### Crystals of space group R3m that contain phosphorus: elastic constant C12, estimated Vickers hardness and maximum zone-centre phonon frequency without LO shift

This table contains calculated elastic constant C12, estimated Vickers hardness and maximum zone-centre phonon frequency without LO shift for 12 crystals of space group R3m that contain phosphorus. Method: PET-OMAD-S. Program: UPET 0.3.1.

```
crystal,C12 (GPa),estimated Vickers hardness (GPa),"max. phonon at Γ, no LO shift (cm⁻¹)"
Al2In2Sb3P,34,3,404.2
Ga3InSb3P,35,4,298.5
In5SbAs2P2,37,4,312.9
In5As4P,38,4,309.8
InBSbP,39,6,678.6
Ga3In2As2P3,43,5,354.1
AlIn4AsP4,44,5,425.0
Al2Ga5As4P3,45,6,430.0
AlGa3P4,50,7,439.0
Al5As2P3,52,6,450.2
Al4GaP5,53,7,466.1
Ga5As2P2N,59,6,569.8
```

A higher estimated Vickers hardness mostly goes with a higher maximum zone-centre phonon frequency without LO shift in this set. An exception is AlGa3P4: its estimated Vickers hardness is higher than that of InBSbP (7 GPa against 6 GPa), but its maximum zone-centre phonon frequency without LO shift is lower (439.0 cm⁻¹ against 678.6 cm⁻¹). Ga3InSb3P has the lowest maximum zone-centre phonon frequency without LO shift in the table, at 298.5 cm⁻¹. The highest maximum zone-centre phonon frequency without LO shift, 678.6 cm⁻¹, is found for InBSbP. Not all of the crystals listed are necessarily obtainable, and calculations of this kind cannot decide this. Some exist only on paper.